For 10 crystals that contain oxygen, volume per atom and formation energy were calculated with MACE-MPA-0 in MACE 0.3.16. The table sums up what came out.

```
crystal	volume per atom (Å³)	formation energy (eV/atom)
La2O3 (C2/m)	16.78	-3.59
Hf3GeO8 (Pmmm)	12.06	-3.16
Lu4AlGa3O12 (R3)	11.64	-2.97
BaSrTaInO6 (I4/mmm)	14.57	-2.76
Li4TaNb3O12 (R3)	11.07	-2.70
Sr4TaRhO8 (C2/m)	14.67	-2.70
BaCa3Pd2O6 (C2)	15.01	-2.14
Li2ZnGe2O6 (P2)	14.58	-1.89
LiInO2 (P4/mmm)	10.64	-1.45
CdSnO2 (Pm)	17.37	-1.23
```

There is no obvious pattern connecting formation energy with volume per atom in the table.